The data set covers 13 crystals that contain vanadium. For each crystal it gives elastic constant C13, Young's modulus and transverse speed of sound, calculated with SevenNet-0 using SevenNet 0.13.0.

| crystal | C13 (GPa) | Young's modulus (GPa) | transverse speed of sound (km/s) |
|---|---|---|---|
| VSn3TeS7 (R3m) | 21.10 | 36.7 | 1.80 |
| Cs2BaV4O12 (P4/mmm) | 25.36 | 35.9 | 2.00 |
| ZrTiVN3 (I4mm) | 135.89 | 252.0 | 3.91 |
| Nb2V3Mo (R-3m) | 172.72 | 106.9 | 2.22 |
| Ta2VCN2 (P3m1) | 173.00 | 248.5 | 2.80 |
| HfVN2 (P4/mmm) | 177.07 | 161.2 | 2.37 |
| HfVMoC2 (R3m) | 192.19 | 202.0 | 2.81 |
| V3Cu2 (I4/mmm) | 197.07 | 125.0 | 2.49 |
| HfVO4 (R-3m) | 207.49 | 223.2 | 3.19 |
| TaNbVN3 (P-6) | 216.15 | 154.7 | 2.44 |
| Hf2Ti2VN5 (R3m) | 218.89 | 227.3 | 3.02 |
| Zr2VCN2 (P-3m1) | 229.85 | 151.2 | 2.85 |
| Hf2VCN2 (P-3m1) | 246.24 | 182.2 | 2.42 |

The transverse speed of sound ranges from 1.80 km/s for VSn3TeS7 to 3.91 km/s for ZrTiVN3. Where the transverse speed of sound is higher, the Young's modulus is usually higher too. V3Cu2 and HfVN2 run against this tendency. The transverse speed of sound of V3Cu2 is higher, at 2.49 km/s against 2.37 km/s. Yet its Young's modulus is lower, at 125.0 GPa against 161.2 GPa. Ta2VCN2 and Zr2VCN2 are close in transverse speed of sound (2.80 km/s and 2.85 km/s). They are far apart in Young's modulus (248.5 GPa and 151.2 GPa).